### A comparison of c-axis Drude plasma energy, product of resistivity and mean free path and c-axis phonon-limited resistivity at 300 K across crystals that contain tantalum

This table summarises the c-axis Drude plasma energy, product of resistivity and mean free path and c-axis phonon-limited resistivity at 300 K of 15 crystals that contain tantalum. The values are not measured but were calculated with PBEsol in the unnamed plane-wave code.

| crystal | structure | c-axis Drude plasma energy (eV) | resistivity × mean free path (×10⁻¹⁶ Ω m²) | c-axis phonon-limited resistivity at 300 K (μΩ cm) |
|---|---|---|---|---|
| TaVC2 | R3m | 3.8 | 11.09 | 40 |
| Zr2TaC3 | P-3m1 | 5.2 | 13.00 | 17 |
| ZrTaC2 | P-4m2 | 4.5 | 13.88 | 18 |
| TaNbMo | I4mm | 6.1 | 6.45 | 13 |
| TaSiC2 | P3m1 | 4.1 | 13.37 | 60 |
| Ta3W | P4/mmm | 7.8 | 5.13 | 11 |
| TaW2 | P-3m1 | 7.5 | 8.59 | 4 |
| Ta2Si3Ge | P4mm | 4.7 | 13.21 | 13 |
| HfTaCN | R3m | 5.6 | 8.84 | 24 |
| Ta2Si | CdI2 type | 4.0 | 14.69 | 36 |
| TaMo2 | I4/mmm | 6.7 | 8.68 | 4 |
| Ta2Mo3 | R-3m | 6.0 | 8.89 | 6 |
| Ta3W2 | I4/mmm | 6.4 | 6.23 | 12 |
| Ta3C2 | R-3m | 6.3 | 13.25 | 9 |
| TaNbMoP3 | P3m1 | 3.4 | 17.88 | 26 |

Of the crystals in the table, 3 contain silicon. Their mean c-axis phonon-limited resistivity at 300 K is 36 μΩ cm, while that of the remaining crystals is 15 μΩ cm. In general, the c-axis Drude plasma energy decreases as the c-axis phonon-limited resistivity at 300 K increases, although the correspondence is not strict. One departure concerns TaSiC2 and TaNbMoP3. With a c-axis phonon-limited resistivity at 300 K of 60 μΩ cm, TaSiC2 exceeds TaNbMoP3 (26 μΩ cm), while its c-axis Drude plasma energy, at 4.1 eV, is higher than that of TaNbMoP3, at 3.4 eV.